Listed below are 7 crystals that contain gallium together with their longitudinal speed of sound and minimum optical phonon frequency. These values were obtained from MACE-MPA-0 calculations in MACE 0.3.16.

| crystal | structure | longitudinal speed of sound (km/s) | min. optical phonon at Γ (cm⁻¹) |
|---|---|---|---|
| GaFe3C | Pm-3m | 6.9 | 138.56 |
| GaFe2B2 | Cmmm | 6.5 | 132.43 |
| Sc3AlGaN5 | Cm | 8.6 | 111.00 |
| AlGa4P5 | I-4 | 6.2 | 104.28 |
| Mn4AlGaC2 | P-6m2 | 6.0 | 73.00 |
| MgGa2N2 | R-3m | 5.2 | 71.72 |
| Ga7SbAs8 | Pm | 3.9 | 37.59 |

The minimum optical phonon frequency ranges from 37.59 cm⁻¹ for Ga7SbAs8 to 138.56 cm⁻¹ for GaFe3C. In general, crystals with a higher minimum optical phonon frequency also have a higher longitudinal speed of sound, although the relation is not strict. One exception is GaFe3C, compared with Sc3AlGaN5. Although the minimum optical phonon frequency of GaFe3C is higher (138.56 cm⁻¹ against 111.00 cm⁻¹), its longitudinal speed of sound (6.9 km/s) is lower than that of Sc3AlGaN5 (8.6 km/s).